Below are 13 crystals of three elements. For each one, the table gives Fermi velocity, degree of spin polarisation near the Fermi level and maximum atomic spin moment. The values come from PBE calculations in FLEUR. These calculations start from structures relaxed with PBEsol.

| crystal | mean Fermi velocity (×10⁵ m/s) | degree of spin polarisation (%) | max. spin moment of an atom (μB) |
|---|---|---|---|
| TmInCu2 (Heusler) | 0.9 | 85.4 | 1.41 |
| FeAgO2 (R-3m) | 1.1 | 92.2 | 1.00 |
| TaCrN2 (P-6m2) | 2.1 | 65.2 | 0.75 |
| AlCo2Ni (C2/m) | 2.2 | 59.8 | 1.29 |
| Fe2NiRu (P4/mmm) | 2.3 | 11.2 | 2.28 |
| TiCo2Ag (P4/mmm) | 2.4 | 83.3 | 0.64 |
| CoCuAg2 (Heusler) | 2.5 | 77.1 | 1.66 |
| V2MnFe (P4/mmm) | 2.6 | 47.2 | 0.73 |
| Fe2NiIr (P2/m) | 2.6 | 0.8 | 2.59 |
| CoPt2Rh (C2/m) | 3.0 | 15.9 | 2.00 |
| MnGaPt (half-Heusler) | 3.1 | 56.6 | 3.59 |
| FeNiRu2 (C2/m) | 3.5 | 3.9 | 2.10 |
| MnNi2Sn (Heusler) | 4.4 | 27.9 | 3.40 |

The highest Fermi velocity in the table belongs to MnNi2Sn. The lowest belongs to TmInCu2. Sort the crystals by Fermi velocity. The degree of spin polarisation near the Fermi level then mostly falls along the list. So a higher Fermi velocity tends to go with a lower degree of spin polarisation near the Fermi level. MnGaPt and Fe2NiRu are one exception. The Fermi velocity of MnGaPt is higher (3.1 ×10⁵ m/s against 2.3 ×10⁵ m/s). But its degree of spin polarisation near the Fermi level is higher (56.6 % against 11.2 %). MnNi2Sn and Fe2NiIr are another exception. The Fermi velocity of MnNi2Sn is higher, 4.4 ×10⁵ m/s against 2.6 ×10⁵ m/s. Yet its degree of spin polarisation near the Fermi level is higher: 27.9 % against 0.8 %. 3 crystals here contain manganese. Their mean Fermi velocity is 3.4 ×10⁵ m/s. For the others, it is 2.3 ×10⁵ m/s.